Using UPET at the PET-MAD-S 1.6 level, we obtain the maximum zone-centre phonon frequency without LO shift, minimum optical phonon frequency, volume per atom and density for 9 crystals of three elements. The table below summarizes them.

```
crystal    structure  max. phonon at Γ, no LO shift (cm⁻¹)  min. optical phonon at Γ (cm⁻¹)  volume per atom (Å³)  density (g/cm³)
La2BiTe     I4_1/amd                                116.57                             26.7                35.450            7.195
AgAu2Pt        F-43m                                144.23                             83.1                17.175           16.845
ZnPbSe2       I4/mcm                                224.84                            -50.2                23.687            7.545
CaHgCl3          R3c                                240.75                           -101.5                28.527            4.040
Si3Ge4Sn3         Cm                                376.33                             57.5                25.466            4.766
LiPSe2            Cm                                400.95                            -72.6                20.562            3.954
HfW2N3         P-3m1                                550.03                            -77.4                10.668           15.260
Sc5GaN6         Amm2                                687.67                            -50.2                12.956            4.043
VWO5            I4mm                                984.22                           -205.6                16.468            4.534
```

A larger volume per atom tends to go with a lower maximum zone-centre phonon frequency without LO shift in this table. Compare Si3Ge4Sn3 with AgAu2Pt. The volume per atom of Si3Ge4Sn3 is larger (25.466 Å³ against 17.175 Å³), while its maximum zone-centre phonon frequency without LO shift is higher (376.33 cm⁻¹ against 144.23 cm⁻¹). La2BiTe shows the largest volume per atom in the table (35.450 Å³), while HfW2N3 shows the smallest (10.668 Å³). We follow the usual convention and print imaginary phonon frequencies as negative values. Any such value tells us that the structure is unstable as it stands.